# Crystals of space group R-3m and their density, formation energy and volume per atom

The numbers below are calculated, not measured. They give density, formation energy and volume per atom for 9 crystals of space group R-3m, from PBEsol runs in Quantum ESPRESSO 7.5. The mean atomic mass column comes straight from the formula, not from the calculations.

```
crystal	density (g/cm³)	formation energy (eV/atom)	mean atomic mass (u)	volume per atom (Å³)
ZrRuN2	8.851	-0.910	55.1	10.33
HfSiO4	8.148	-2.584	45.1	9.19
Cd2Pb3Te4Se	8.034	-0.355	143.6	29.68
ZrTiN2	6.576	-1.917	41.8	10.55
Mn3ZnO4	5.962	-1.236	36.8	10.24
CdSnS2	5.658	-0.494	73.8	21.66
Y4GaSb	5.290	-0.504	91.2	28.62
Y2Sc3N5	5.133	-1.964	38.3	12.38
Sc4GaN5	4.920	-1.705	32.0	10.79
```

For formation energy, Cd2Pb3Te4Se is at the top with -0.355 eV/atom. HfSiO4 is at the bottom with -2.584 eV/atom. Formation energy and volume per atom tend to go together. Where the formation energy is higher, the volume per atom is usually larger too.

Y2Sc3N5 and ZrRuN2 are a counterexample. With -0.910 eV/atom against -1.964 eV/atom, ZrRuN2 has the higher formation energy. But its volume per atom is smaller: 10.33 Å³, against 12.38 Å³ for Y2Sc3N5. Another case is Mn3ZnO4 against ZrTiN2. With -1.236 eV/atom against -1.917 eV/atom, Mn3ZnO4 has the higher formation energy. Even so, its volume per atom is smaller: 10.24 Å³ for Mn3ZnO4 and 10.55 Å³ for ZrTiN2.